# Calculated density and volume per atom for crystals of space group P3m1

Below you'll find density and volume per atom for 8 crystals of space group P3m1. These are calculated values. I used SevenNet with SevenNet-0+D3(BJ). The mean atomic mass isn't a calculated result. It follows from the formula.

```json
[
  {"crystal": "CdHg2Te3", "density (g/cm³)": 7.1, "volume per atom (Å³)": 35.09, "mean atomic mass (u)": 149},
  {"crystal": "CdHg2Se3", "density (g/cm³)": 7.1, "volume per atom (Å³)": 29.32, "mean atomic mass (u)": 125},
  {"crystal": "CdHg2S3", "density (g/cm³)": 6.5, "volume per atom (Å³)": 25.79, "mean atomic mass (u)": 102},
  {"crystal": "In8TeSe4S3", "density (g/cm³)": 5.2, "volume per atom (Å³)": 28.92, "mean atomic mass (u)": 91},
  {"crystal": "TiSn3Se4S4", "density (g/cm³)": 5.2, "volume per atom (Å³)": 22.66, "mean atomic mass (u)": 71},
  {"crystal": "Mg4TeSe3", "density (g/cm³)": 3.5, "volume per atom (Å³)": 27.51, "mean atomic mass (u)": 58},
  {"crystal": "LiScS2", "density (g/cm³)": 2.4, "volume per atom (Å³)": 20.43, "mean atomic mass (u)": 29},
  {"crystal": "MnSiN2", "density (g/cm³)": 4.6, "volume per atom (Å³)": 10.02, "mean atomic mass (u)": 28}
]
```

If you sort by volume per atom, the mean atomic mass mostly rises along with it. A larger volume per atom tends to mean a higher mean atomic mass. Compare In8TeSe4S3 with CdHg2S3. In8TeSe4S3 has a larger volume per atom (28.92 Å³ against 25.79 Å³). Its mean atomic mass, though, is lower: 91 u against 102 u. The 3 crystals that contain tellurium have a mean volume per atom of 30.51 Å³. The others average 21.64 Å³. Of all these crystals, CdHg2Te3 has the largest volume per atom and MnSiN2 the smallest. The values are 35.09 Å³ and 10.02 Å³. The series CdHg2S3 25.79 Å³, CdHg2Se3 29.32 Å³, CdHg2Te3 35.09 Å³ changes just one element, down a group. The volume per atom goes up each time.